Change in volume per atom and maximum gap near the Fermi level in point defects in crystals that contain gallium

This entry collects change in volume per atom and maximum gap near the Fermi level for 11 point defects in crystals that contain gallium. None of the values is measured: I calculated all of them in VASP with PBE.

```
crystal     crystal structure                      defect  change in volume (%)  max. gap near the Fermi level (eV)
AlGa3O6                    Cm                    11.1% Sn                  4.04                                1.93
Ga3AlN4                Pmc2_1  Ge-doped, cell of 32 atoms                  1.85                                1.82
LiGaAsI                   R3m                    14.3% Cd                  3.10                                0.57
ScGa2InO6                  R3                    12.5% Sn                  2.53                                2.22
GaAl3As4                P-4m2  Sn-doped, cell of 32 atoms                  2.19                                0.98
Ga6AsP5                    R3  Al-doped, cell of 24 atoms                  0.06                                1.22
AlGa3As3P                Amm2                    16.7% Cd                  2.55                                0.23
ScGaN2                   R-3m  Pb-doped, cell of 28 atoms                  4.97                                1.29
AlGa3As2P2               Pmm2                    8.33% Cd                  1.29                                0.82
Ga2CdO4                spinel  Al-doped, cell of 28 atoms                 -1.18                                1.66
Al2GaInO6                  R3  Ti-doped, cell of 40 atoms                 -1.00                                3.27
```

No crystal here exceeds the change in volume per atom of Pb-doped ScGaN2, which is 4.97 %, and none falls below that of Al-doped Ga2CdO4, which is -1.18 %. In this table the change in volume per atom and the maximum gap near the Fermi level show no clear relation. ScGa2InO6 with 12.5% Sn and AlGa3As3P with 16.7% Cd have nearly the same change in volume per atom, 2.53 % and 2.55 %, but clearly different maximum gaps near the Fermi level: 2.22 eV and 0.23 eV.